The table lists the Debye temperature and Young's modulus of 12 crystals of space group C2. All values were calculated with PET-MAD-S 1.6+D3(BJ) in UPET. A calculation like this says nothing about whether each crystal can be made. A few of them are known only on paper.

```
crystal,elastic Debye temperature (K),Young's modulus (GPa)
Si3Ge3N8,803.99,338.3
Nb4As3P,452.48,239.0
Hf3Ge3N8,317.75,109.8
Al2Cu2SeS3,357.25,84.7
Ga2Cu2SeS3,321.25,84.1
Ga2In2SbAs2P,275.08,82.5
In2Cu2SeS3,253.55,61.5
Zn2Cd4TeS5,228.73,52.5
Cd2Cu3AgGe2Te8,187.39,48.0
Sc2In2As3F3,229.24,45.2
Al2Ag2TeSe3,203.35,44.4
In2Ag2TeSe3,151.68,30.9
```

The Young's modulus mostly goes up with the Debye temperature. Al2Cu2SeS3 and Hf3Ge3N8 go against this. Al2Cu2SeS3 has the higher Debye temperature (357.25 K against 317.75 K), yet its Young's modulus is lower (84.7 GPa against 109.8 GPa).